Table of maximum atomic spin moment and maximum gap near the Fermi level for point defects in crystals that contain gallium

This table collects maximum atomic spin moment and maximum gap near the Fermi level for 14 point defects in crystals that contain gallium, all obtained from AM05 calculations in SIESTA. Structures: relaxed in advance with PBEsol, not with the method used for these values.

| crystal | crystal structure | defect | max. spin moment of an atom (μB) | max. gap near the Fermi level (eV) |
|---|---|---|---|---|
| AlGaIn2O6 | P-6m2 | In vacancy, cell of 29 atoms | 0.34 | 1.88 |
| ScGaN2 | P3m1 | Ga vacancy, cell of 35 atoms | 0.67 | 1.66 |
| Sc2AlGaO6 | R3 | Pb-doped, cell of 40 atoms | 0.25 | 1.89 |
| ScGaCu2O4 | P-3m1 | Cu-on-Sc antisite, cell of 32 atoms | 0.03 | 0.73 |
| AlGa3O6 | R3 | Ga vacancy (site 3 of 3), cell of 39 atoms | 0.45 | 3.09 |
| GaAgTe2 | I-42d | Se-doped, cell of 32 atoms | 0.30 | 0.26 |
| GaN | zinc blende | N interstitial, cell of 33 atoms | 0.34 | 1.21 |
| Ga2CdO4 | spinel | Ga vacancy, cell of 27 atoms | 0.41 | 1.44 |
| AlGaO3 | – | Zn-doped, sheet, cell of 35 atoms | 0.14 | 2.29 |
| Ga3AlN4 | P-43m | Al vacancy, cell of 31 atoms | 0.54 | 1.86 |
| GaAl3N4 | P3m1 | C-doped, +3% biaxial strain in the (0001) plane, cell of 32 atoms | 0.36 | 2.70 |
| AlGa2InO6 | R3 | Ga vacancy (site 1 of 2), cell of 39 atoms | 0.41 | 2.62 |
| GaAlN2 | P3m1 | N interstitial, cell of 49 atoms | 0.35 | 1.64 |
| ScGa2InO6 | P-3m1 | Cd-doped, cell of 30 atoms | 0.23 | 1.89 |

The Ga vacancy in ScGaN2 has the largest maximum atomic spin moment in the table, 0.67 μB, and the Cu-on-Sc antisite in ScGaCu2O4 the smallest, 0.03 μB. In this table, the maximum atomic spin moment and the maximum gap near the Fermi level show no clear relation.